Each row of the table corresponds to one of 9 crystals of space group Cmme and gives its Poisson's ratio, maximum zone-centre phonon frequency without LO shift and Debye temperature. The values were calculated with MACE-MPA-0 using MACE.

```
crystal	Poisson's ratio	max. phonon at Γ, no LO shift (cm⁻¹)	elastic Debye temperature (K)
NbMo	0.37	237.86	356
WMo	0.32	232.82	404
Zn3AsP	0.39	292.28	222
Cd3AsP	0.36	244.27	188
RuMoSi4	0.28	352.78	568
Al2CuRu	0.33	462.01	420
Mg3AsP	0.28	325.63	378
NaAuO	0.43	558.77	112
PtRhPb4	0.37	112.94	145
```

Of all entries, RuMoSi4 has the highest Debye temperature, at 568 K, while NaAuO has the lowest Debye temperature, at 112 K. Across the table, crystals with a higher Poisson's ratio tend to have a lower Debye temperature, although the trend is not strict. An example that runs the other way is Al2CuRu, whose Poisson's ratio of 0.33 is higher than the 0.28 of Mg3AsP, while its Debye temperature, 420 K, is higher than the 378 K found for Mg3AsP. The 3 crystals that contain molybdenum have a mean Debye temperature of 443 K, compared with 244 K for the rest.